The following table gives the calculated change in volume per atom, distance to the site's neighbours and substitution energy for each of 8 point defects in crystals that contain phosphorus. All values were obtained with PET-OMat-S in UPET 0.3.1.

```
crystal     crystal structure                      defect  change in volume (%)  mean distance to neighbours (Å)  substitution energy (eV)
HfPN3                    Amm2  Si-doped, cell of 30 atoms                   0.7                            1.775                     -0.36
In2BP2N                  P3m1  Ge-doped, cell of 24 atoms                   5.2                            1.922                     -0.01
Ga3As2P                  P3m1  Zn-doped, cell of 24 atoms                  -0.4                            2.424                      0.52
AlInAsP                  P3m1  Si-doped, cell of 36 atoms                  -0.1                            2.501                      1.42
Al2SbP                  P-4m2  Zn-doped, cell of 32 atoms                  -0.2                            2.533                      0.58
AlP                  wurtzite  Se-doped, cell of 36 atoms                   0.3                            2.533                      0.03
CdGeAsP                   R3m  Se-doped, cell of 28 atoms                   0.5                            2.620                     -1.03
Al4In2As5P               P3m1  Zn-doped, cell of 36 atoms                   0.1                            2.717                      0.66
```

- The change in volume per atom is largest for Ge-doped In2BP2N, which reaches 5.2 %, and smallest for Zn-doped Ga3As2P, which has -0.4 %.
- On the whole, crystals with a higher substitution energy have a smaller change in volume per atom.
- One exception is Ge-doped In2BP2N. Its substitution energy of -0.01 eV exceeds the -1.03 eV of Se-doped CdGeAsP, while its change in volume per atom, at 5.2 %, is larger than that of Se-doped CdGeAsP, at 0.5 %.
- If we separate the 3 crystals that contain indium from the rest, we find a mean change in volume per atom of 1.7 % for them and of 0.2 % for the others.